# Calculated work function and density of states near the Fermi level for films with (100) faces

Below are work function and density of states near the Fermi level for 12 films with (100) faces. They come from calculations with LDA, carried out in SIESTA. Structural relaxation was done beforehand with PBEsol.

| crystal | crystal structure | film | work function (eV) | DOS within 0.2 eV of the Fermi level (states/eV per atom) |
|---|---|---|---|---|
| WMo(100) | Cmmm | 7.9 Å | 3.84 | 1.278 |
| WMoN2(100) | Imm2 | 4.3 Å | 4.25 | 0.657 |
| NiPdSi2(100) | Pmn2_1 | 6.8 Å | 4.74 | 0.418 |
| CaAg(100) | Cmcm | 6.1 Å | 2.70 | 0.473 |
| TiZnTe4(100) | P2/m | 17.7 Å | 5.25 | 0.522 |
| Ni3Sn(100) | Pmmn | 4.2 Å | 4.83 | 1.436 |
| Ba2Ca5(100) | C2/m | 19.7 Å | 1.37 | 1.258 |
| CoNiSi4(100) | – | 8 Å, Co at the surface | 5.06 | 0.411 |
| TaNb3V2C6(100) | C2/m | 13.8 Å | 4.29 | 0.461 |
| HfTiN(100) | Pmn2_1 | 7.8 Å | 2.90 | 0.799 |
| HfSi(100) | Pnma | 13.7 Å | 2.65 | 0.446 |
| SrNiCuAs2(100) | I-4m2 | 8.3 Å | 3.67 | 0.438 |

There is no clear link between density of states near the Fermi level and work function in this set.